Computed gap between filled and empty levels and defect formation energy of point defects in crystals that contain sulfur

Below are gap between filled and empty levels and defect formation energy of 15 point defects in crystals that contain sulfur, calculated with r2SCAN using the unnamed code.

| crystal | crystal structure | defect | gap between filled and empty levels (eV) | defect formation energy (eV) |
|---|---|---|---|---|
| BaTiAg2S4 | I222 | Ba vacancy, cell of 31 atoms | 0.00 | 6.51 |
| Zn3Cd4SeS6 | R3m | S vacancy (site 5 of 6), cell of 41 atoms | 1.14 | 4.15 |
| ZnCd5S6 | P3m1 | S vacancy (site 3 of 6), cell of 47 atoms | 1.53 | 3.20 |
| ZnCd6Se3S4 | R3m | Se vacancy (site 3 of 3), cell of 41 atoms | 1.23 | 2.86 |
| Ga2SeS2 | I4_1md | S vacancy, cell of 39 atoms | 2.29 | 2.58 |
| ZrPtSn2Se4S4 | – | Sn-on-Se antisite (next to 2 Sn and 1 Zr), sheet, cell of 36 atoms | 0.00 | 2.45 |
| Li2In2SeS3 | C2 | Se vacancy, cell of 47 atoms | 2.52 | 2.31 |
| ZnGa2S4 | I-4 | S interstitial, cell of 36 atoms | 2.32 | 2.11 |
| PdSnS | Pca2_1 | Sn-on-Pd antisite, cell of 24 atoms | 0.00 | 2.00 |
| CdHgSeS | P3m1 | Se-on-Hg antisite, cell of 36 atoms | 0.41 | 1.93 |
| Zn2CdHg3Se3S3 | P31m | S vacancy (next to 1 Cd and 3 Hg), cell of 35 atoms | 1.06 | 1.76 |
| Mg2Zn2SiGeS8 | C2/m | S vacancy (next to 1 Mg, 1 Si and 2 Zn), cell of 27 atoms | 0.00 | 1.60 |
| Mg2SeS | R3m | Se-on-S antisite (site 2 of 2), cell of 32 atoms | 3.49 | 0.38 |
| Sn2SeS3 | – | Se-on-S antisite (site 1 of 3), sheet, cell of 36 atoms | 1.28 | 0.15 |
| ZrHf2Te2S4 | – | Zr-on-Hf antisite, sheet, cell of 36 atoms | 0.85 | -0.06 |

Defect formation energy does not follow gap between filled and empty levels in any clear way here. Defect formation energy ranges from -0.06 eV for the Zr-on-Hf antisite in ZrHf2Te2S4 up to 6.51 eV for the Ba vacancy in BaTiAg2S4.

The defects are neutral, and their energies are for atoms exchanged with the pure elements.